### Crystals that contain tin: calculated minimum direct gaps

For this exercise we took 8 crystals that contain tin and calculated their minimum direct gaps with LDA (VWN), using FLEUR MaX-R8.1. The results are in the table. We did not relax the structures in this step. They had already been relaxed with r2SCAN. The column with the mean atomic mass was taken from the formulas, not from the calculations. Calculations like these did not tell us whether all of these crystals can actually be made. Some of them exist only on paper.

```
crystal           structure  minimum direct gap (eV)  mean atomic mass (u)
KSnI3      cubic perovskite                     0.31                   108
ZrSnPb2O6             Fm-3m                     2.46                    72
Hf3SnO8                Cmmm                     1.94                    65
HfSnO4                 R-3m                     2.67                    60
SnO2                   Pbcn                     1.29                    50
Sr2ZrSnO6              I4/m                     4.04                    48
ZrGe2SnO6             Fm-3m                     1.58                    45
TiSnO4               I4_1md                     1.58                    38
```

We also compared the mean atomic mass with the minimum direct gap, but in this table the two showed no clear relation. The 3 crystals that contain zirconium had a mean minimum direct gap of 2.69 eV. For the other crystals the mean was 1.56 eV. The largest minimum direct gap in the table belonged to Sr2ZrSnO6, with 4.04 eV, and the smallest to KSnI3, with 0.31 eV.